Each row of the table is one of 15 point defects in crystals that contain oxygen, and the columns give the gap between filled and empty levels and maximum atomic spin moment. All values come from calculations with LDA, run in CP2K. The calculations use structures that had first been relaxed with HSE06.

```
crystal	crystal structure	defect	gap between filled and empty levels (eV)	max. spin moment of an atom (μB)
Bi2SeO2	I4/mmm	Fe-doped, cell of 25 atoms	0.17	3.919
SnO2	Pa-3	Mn-doped, cell of 48 atoms	0.94	2.963
Ca2VO3	C2/m	Ti-doped, cell of 48 atoms	0.13	2.710
MgVO3	Cmcm	S-doped, cell of 40 atoms	0.41	1.167
PbTiO3	P4mm	Ge-doped, cell of 30 atoms	0.03	1.072
Mg2V2O7	C2/m	F-doped, cell of 33 atoms	0.20	0.874
TiBi2O5	Cmc2_1	P-doped, cell of 32 atoms	0.32	0.839
Na3InP2O8	C2/m	N-doped, cell of 42 atoms	0.53	0.812
CaMoO4	I4_1/a	P-doped, cell of 24 atoms	0.37	0.680
YGaO3	P6_3cm	P-doped, cell of 30 atoms	0.24	0.568
CaAl2O4	P2_1/m	Sn-doped, cell of 28 atoms	0.00	0.559
CdSnO3	R3c	F interstitial, cell of 41 atoms	0.32	0.545
ZrO2	Pca2_1	Sb-doped, cell of 48 atoms	0.26	0.449
Ti3PbO7	P2_1/m	Ag-doped, cell of 44 atoms	0.11	0.366
GeO2	P3_121	Bi-doped, cell of 27 atoms	0.16	0.241
```

Of all crystals in the table, Fe-doped Bi2SeO2 has the largest maximum atomic spin moment (3.919 μB) and Bi-doped GeO2 the smallest (0.241 μB). In this table, the gap between filled and empty levels and the maximum atomic spin moment show no clear relation to each other.